For 12 crystals that contain nitrogen, the table gives the band gap, shear modulus and maximum zone-centre phonon frequency without LO shift as calculated with rev-vdW-DF2. The calculations were run in VASP. These results don't settle whether the crystals can be made. Some of them exist only on paper.

| crystal | band gap (eV) | shear modulus (GPa) | max. phonon at Γ, no LO shift (cm⁻¹) |
|---|---|---|---|
| B4PN3 (P-6m2) | 0.2 | 60.63 | 1646.10 |
| InBAsN (Amm2) | 0.8 | 20.11 | 1372.46 |
| B3SbN2 (R32) | 0.4 | 29.07 | 1285.55 |
| B3PN2 (Cm) | 0.8 | 103.72 | 1186.42 |
| AlN (P-6m2) | 1.8 | 49.91 | 846.70 |
| AlBAsN (Amm2) | 1.4 | 30.11 | 1307.31 |
| B3AsN2 (R32) | 1.0 | 35.75 | 1249.81 |
| B3PN2 (R32) | 1.7 | 40.59 | 1226.70 |
| Au2C2SN2O (Pm) | 1.6 | 4.74 | 2224.07 |
| GaBAsN (Amm2) | 1.5 | 32.80 | 1341.19 |
| Cu2C2SN2O (Pm) | 1.9 | 5.09 | 2200.39 |
| Li2C2SN2O (Pm) | 4.0 | 10.51 | 2241.91 |

Looking down the columns, the crystals with the higher shear modulus usually have the lower maximum zone-centre phonon frequency without LO shift. This does not hold for B4PN3 and B3SbN2. Although B4PN3 has a higher shear modulus, 60.63 GPa against 29.07 GPa, its maximum zone-centre phonon frequency without LO shift of 1646.10 cm⁻¹ is higher than the 1285.55 cm⁻¹ of B3SbN2. The lowest shear modulus belongs to Au2C2SN2O, at 4.74 GPa. The highest belongs to B3PN2 (Cm), at 103.72 GPa. In the series B3PN2 (R32) 40.59 GPa, B3AsN2 35.75 GPa, B3SbN2 29.07 GPa, only one element changes, moving down a group of the periodic table, and the shear modulus falls at every step.